# Work function, surface energy and density of states near the Fermi level of films that contain copper

The table below lists the work function, surface energy and density of states near the Fermi level of 8 films that contain copper, calculated with PW91 in SIESTA 5.4.2.

| crystal | crystal structure | film | work function (eV) | surface energy (J/m²) | DOS within 0.2 eV of the Fermi level (states/eV per atom) |
|---|---|---|---|---|---|
| LaCuSbO(100) | P4/nmm | 6.1 Å | 2.5 | 0.8 | 0.1 |
| Al2CuAg(100) | Imm2 | 5.8 Å | 3.9 | 1.0 | 0.3 |
| GaCu3(0001) | P6_3/mmc | 6.4 Å | 4.7 | 1.4 | 0.4 |
| CuAu3Sn4(100) | C2/m | 16.5 Å | 4.2 | 0.9 | 0.5 |
| CuO(101) | P4_2/mmc | 5.1 Å | 5.7 | 0.7 | 0.7 |
| TiCu(100) | P4/nmm | 6.2 Å | 3.1 | 2.3 | 1.1 |
| CoCu(11-20) | WC type | 3.7 Å | 4.2 | 2.3 | 1.1 |
| Ni2CuIr(110) | Pmmm | 4.2 Å | 4.9 | 2.3 | 1.9 |

As a rule, though with some exceptions, the crystals with the higher surface energies also have the higher densities of states near the Fermi level. Al2CuAg(100) goes against this trend. Its surface energy is higher than that of CuO(101), 1.0 J/m² against 0.7 J/m². Yet its density of states near the Fermi level is lower, 0.3 states/eV per atom against 0.7 states/eV per atom.